I calculated the mean nearest-neighbour distance, band gap and energy above the bulk of 10 single layers with rev-vdW-DF2, using VASP 6.6.1, and put the results in the table below.

```
crystal       mean nearest-neighbour distance (Å)  band gap (eV)  energy above the bulk (J/m²)
SiPbSbAs                                   2.5320          0.484                          0.19
AlBCO                                      1.7114          1.380                          0.41
HfTaTe4                                    2.8264          0.000                          0.41
WO2                                        2.0507          1.431                          0.31
ScInSe3                                    2.5967          0.711                          0.36
CoC2S2N2                                   1.4065          0.000                          0.26
VTeSe                                      2.5638          0.000                          0.39
ZrSeS                                      2.6073          0.652                          0.33
Ti2MoSn2Se10                               2.5758          0.000                          0.38
Ga2AgSbS5                                  2.4061          0.000                          0.29
```

For these entries the band gap and the mean nearest-neighbour distance look unrelated, at least without a clear trend one way or the other.